### Calculated band gap and ionisation energy for films that contain germanium

The table lists 7 films that contain germanium with their band gap and ionisation energy. We calculated these values with PBE, using CP2K. Before computing these properties, we relaxed each structure with LDA.

```json
[
  {"crystal": "MgGeO3(11-20)", "crystal structure": "R-3", "film": "7.4 Å", "band gap (eV)": 2.77, "ionisation energy (eV)": 6.963},
  {"crystal": "Cs2GeCl6(111)", "crystal structure": "–", "film": "11 Å, Cs at the surface", "band gap (eV)": 2.30, "ionisation energy (eV)": 6.526},
  {"crystal": "CsAgGeCl6(111)", "crystal structure": "–", "film": "11 Å, Ag at the surface", "band gap (eV)": 1.59, "ionisation energy (eV)": 7.282},
  {"crystal": "Si2GeSn(100)", "crystal structure": "Pmma", "film": "4.0 Å, H-capped", "band gap (eV)": 1.24, "ionisation energy (eV)": 4.702},
  {"crystal": "GeSn(10-10)", "crystal structure": "wurtzite", "film": "11.1 Å, H-capped", "band gap (eV)": 0.67, "ionisation energy (eV)": 4.423},
  {"crystal": "Ga2GeTe(11-20)", "crystal structure": "R3m", "film": "8.3 Å", "band gap (eV)": 0.56, "ionisation energy (eV)": 4.584},
  {"crystal": "Si2GeC(11-20)", "crystal structure": "P3m1", "film": "6.8 Å", "band gap (eV)": 0.16, "ionisation energy (eV)": 4.565}
]
```

The ionisation energy spans from 4.423 eV for GeSn(10-10) to 7.282 eV for CsAgGeCl6(111). We observe a positive trend between the ionisation energy and the band gap. Exceptions may occur. CsAgGeCl6(111) and MgGeO3(11-20) run against this trend. CsAgGeCl6(111) has the higher ionisation energy (7.282 eV against 6.963 eV). Yet its band gap is smaller (1.59 eV against 2.77 eV).